**Table of volume per atom and density for crystals that contain germanium**

The table lists volume per atom and density for 13 crystals that contain germanium, calculated with vdW-DF3-opt2 in Quantum ESPRESSO. The mean atomic mass column comes from the formula alone.

```
crystal        structure  volume per atom (Å³)  density (g/cm³)  mean atomic mass (u)
Si5GeN8              I-4                 9.992            3.859                 23.22
SrGe2PbO6          Fm-3m                11.345            7.846                 53.61
Ge2N2O            Cmc2_1                13.827            4.546                 37.85
AlCo2SiGe2         P-4m2                14.118            6.237                 53.03
Ti3NbGe2            I4mm                16.045            6.585                 63.63
Ti2NiPtGe2         P-4m2                16.163            8.472                 82.46
TiPtGe      half-Heusler                17.511            9.975                105.19
Si7Ge               R-3m                22.226            2.514                 33.65
Mg2SiGeAs4           I-4                24.451            3.812                 56.13
Au2GeSe3              Cm                24.659            7.895                117.25
MgGeAs2            I-42d                25.119            4.079                 61.69
Ge3Te2Se            P3m1                25.776            5.927                 92.01
AlGeTe3            P-31m                29.798            5.377                 96.48
```

Of all entries, TiPtGe has the highest density and Si7Ge the lowest density, at 9.975 g/cm³ and 2.514 g/cm³. In most cases a crystal with a higher density also has a higher mean atomic mass. The trend does not hold for SrGe2PbO6 and AlGeTe3. SrGe2PbO6 has the higher density, 7.846 g/cm³ against 5.377 g/cm³, but its mean atomic mass is lower, 53.61 u against 96.48 u. AlGeTe3 has heavier atoms yet is less dense than SrGe2PbO6, because they take up more room: 29.798 Å³ per atom against 11.345 Å³. The tendency fails for Ge2N2O and Mg2SiGeAs4 too: although the density of Ge2N2O (4.546 g/cm³) is higher than that of Mg2SiGeAs4 (3.812 g/cm³), its mean atomic mass (37.85 u) is lower than that of Mg2SiGeAs4 (56.13 u). The volume per atom of Mg2SiGeAs4 is 24.451 Å³, against 13.827 Å³ for Ge2N2O. This is why Mg2SiGeAs4 is less dense than Ge2N2O despite its heavier atoms. For SrGe2PbO6 the density is 7.846 g/cm³ and the mean atomic mass 53.61 u, for Au2GeSe3 they are 7.895 g/cm³ and 117.25 u. Similar density, clearly different mean atomic mass. Averaged over the 3 crystals that contain titanium, the density is 8.344 g/cm³. Over the others it is 5.209 g/cm³.